# Degree of spin polarisation near the Fermi level and density of states near the Fermi level across crystals that contain ruthenium

Calculations with SCAN in VASP gave the degree of spin polarisation near the Fermi level and density of states near the Fermi level listed here. The table holds 8 crystals that contain ruthenium. Mean atomic mass comes from the formula alone. No calculation is needed.

| crystal | structure | degree of spin polarisation (%) | DOS within 0.2 eV of the Fermi level (states/eV per atom) | mean atomic mass (u) |
|---|---|---|---|---|
| Sr2HfRuO6 | P4/mmm | 100 | 0.2 | 55.1 |
| Hf2RuSiN4 | Pmmm | 45 | 0.2 | 67.8 |
| BaRuO3 | cubic perovskite | 67 | 0.3 | 57.3 |
| TaRuC2 | P4/mmm | 44 | 0.5 | 76.5 |
| AgRu | WC type | 4 | 0.8 | 104.5 |
| CdNi2Ru | Heusler | 59 | 1.0 | 82.7 |
| CoRu | CsCl type | 32 | 1.2 | 80.0 |
| FeRu | CsCl type | 28 | 1.3 | 78.5 |

Sr2HfRuO6 has the highest degree of spin polarisation near the Fermi level, at 100 %. AgRu has the lowest, at 4 %. Compare mean atomic mass and degree of spin polarisation near the Fermi level. In most cases, the crystal with the higher mean atomic mass has the lower degree of spin polarisation near the Fermi level. Compare CdNi2Ru with TaRuC2. CdNi2Ru has the higher mean atomic mass: 82.7 u against 76.5 u. Its degree of spin polarisation near the Fermi level is higher, though: 59 % against 44 %.